For 7 crystals that contain titanium, the table gives the bulk modulus and density. These are calculated values, obtained with WC in GPAW.

| crystal | structure | bulk modulus (GPa) | density (g/cm³) |
|---|---|---|---|
| TiSiO4 | F-43m | 116.06 | 1.87 |
| TiInAu | half-Heusler | 120.32 | 9.75 |
| Ti3Sn | Cu3Au type | 123.59 | 6.25 |
| TiC | zinc blende | 174.39 | 3.86 |
| TiMo | CsCl type | 185.27 | 7.78 |
| TiMo | Cmmm | 188.81 | 7.72 |
| MgTiO3 | cubic perovskite | 194.52 | 3.61 |

Of all entries, TiInAu has the highest density (9.75 g/cm³) and TiSiO4 has the lowest density (1.87 g/cm³). The density does not appear to depend in any clear way on the bulk modulus for these crystals.